## Sheets that contain selenium: band gap, ionisation energy and electron affinity

Listed: band gap, ionisation energy and electron affinity of 6 sheets that contain selenium. All values were calculated with HSE06 in VASP. Relaxation of the structures had been done with r2SCAN+rVV10 in advance.

```
crystal            form  band gap (eV)  ionisation energy (eV)  electron affinity (eV)
PtSnSe4        2 layers            1.3                   5.980                     4.7
Ge2Bi2Se5      2 layers            0.9                   5.647                     4.8
Ge2TeSe    single layer            1.3                   4.471                     3.2
Sc2Ge2Se5      2 layers            1.2                   5.987                     4.7
Ge4TeSe3   single layer            1.6                   4.737                     3.1
SnSe       single layer            1.6                   4.734                     3.1
```

Crystals with a larger electron affinity mostly have a smaller band gap.